The table lists the minimum direct gaps of 8 crystals of space group P3m1, calculated with LDA in Quantum ESPRESSO. The crystal structures had been relaxed with r2SCAN beforehand. The column of mean atomic mass is derived from the formula and is not a result of the calculations.

| crystal | minimum direct gap (eV) | mean atomic mass (u) |
|---|---|---|
| CdPbSe2 | 1.3 | 119 |
| ZnCdTe2 | 0.5 | 108 |
| Zn2TeS | 0.2 | 73 |
| Ga2AsP | 0.8 | 61 |
| Al3GaIn2P6 | 1.0 | 47 |
| La2YSc3O9 | 3.1 | 43 |
| GeC | 3.1 | 42 |
| Zn2BeS3 | 2.6 | 39 |

Crystals with a higher mean atomic mass mostly have a smaller minimum direct gap. Compare CdPbSe2 with Zn2TeS: the mean atomic mass is 119 u and 73 u, so CdPbSe2 has the higher mean atomic mass. The minimum direct gap of CdPbSe2 (1.3 eV) is nevertheless larger than that of Zn2TeS (0.2 eV).